**Mean nearest-neighbour distance and surface energy of films that contain zirconium from calculation**

We calculated the mean nearest-neighbour distance and surface energy of 18 films that contain zirconium with PET-MAD-S 1.6 as implemented in UPET 0.3.1, and the table that follows reports the values obtained.

```
crystal        crystal structure    film  mean nearest-neighbour distance (Å)  surface energy (J/m²)
Zr4P4C(100)               I4/mmm   9.2 Å                               2.4136                    0.9
ZrSiS(100)                P4/nmm   3.5 Å                               2.4599                    1.0
ZrSiC2(10-10)             P6_3mc  11.4 Å                               1.9323                    1.1
ZrP2(010)                   Pnma   5.2 Å                               2.3313                    1.2
ZrTiN2(100)                 C2/m   6.7 Å                               2.1267                    1.3
ZrGa3(100)                I4/mmm   6.0 Å                               2.7178                    1.4
ZrZnN2(11-20)               P3m1   9.8 Å                               1.9682                    1.6
Zr2CN(110)                P4/mmm  13.8 Å                               2.2666                    1.6
ZrHfCN(110)               P4/mmm   4.6 Å                               2.2286                    1.8
ZrN(10-10)             NiAs type  11.0 Å                               2.2551                    1.8
ZrSi(010)                   Pnma   3.8 Å                               2.5557                    1.9
Zr2Au(100)                I4/mmm   8.3 Å                               2.8998                    2.0
Zr2Si(101)                I4/mcm   6.2 Å                               2.7304                    2.0
ZrTiN(100)                  Cmmm  13.9 Å                               2.1325                    2.2
Zr2AlC(11-20)           P6_3/mmc   4.9 Å                               2.3386                    2.2
ZrTiCS(11-20)                R3m   6.7 Å                               2.2174                    2.3
ZrHfN(010)                  Cmmm  15.4 Å                               2.2320                    2.3
ZrVSi(100)                P4/nmm   3.7 Å                               2.5442                    2.5
```

At the upper end of the surface energy values stands ZrVSi(100) with 2.5 J/m², and at the lower end stands Zr4P4C(100) with 0.9 J/m². Sorting the crystals by surface energy does not bring their mean nearest-neighbour distance into any recognizable order.